For this exercise we calculated the substitution energy, distance to the site's neighbours and maximum gap near the Fermi level of 7 point defects in crystals that contain tungsten with PBE+D3(BJ), using GPAW, and collected the results in the table.

| crystal | crystal structure | defect | substitution energy (eV) | mean distance to neighbours (Å) | max. gap near the Fermi level (eV) |
|---|---|---|---|---|---|
| WSe2 | P6_3/mmc | Nb-doped, cell of 24 atoms | -0.835 | 2.562 | 0.738 |
| WMoSe4 | P-6m2 | Nb-doped, cell of 24 atoms | -0.465 | 2.557 | 0.680 |
| W3MoSe3S5 | Cm | As-doped, cell of 24 atoms | 1.456 | 2.542 | 0.651 |
| WMoSe3S | P3m1 | As-doped, −2% biaxial strain in the (0001) plane, cell of 24 atoms | 1.518 | 2.547 | 0.595 |
| WSeS | P3m1 | Cl-doped, cell of 36 atoms | 0.844 | 2.485 | 0.528 |
| W2Mo2Se3S5 | Cm | In-doped, cell of 24 atoms | 5.085 | 2.571 | 0.403 |
| W2TeS3 | P3m1 | As-doped, cell of 24 atoms | 1.766 | 2.550 | 0.273 |

Of the crystals in the table, Nb-doped WSe2 has the largest maximum gap near the Fermi level, 0.738 eV, and As-doped W2TeS3 has the smallest, 0.273 eV. Crystals with a higher substitution energy mostly have a smaller maximum gap near the Fermi level, although this is a tendency rather than a strict rule. A counterexample is found in As-doped W3MoSe3S5 and Cl-doped WSeS: 1.456 eV against 0.844 eV in substitution energy, so As-doped W3MoSe3S5 has the higher substitution energy, but 0.651 eV against 0.528 eV in maximum gap near the Fermi level, so its maximum gap near the Fermi level is larger.

These are neutral defects. The energies assume that atoms are exchanged with the pure elements.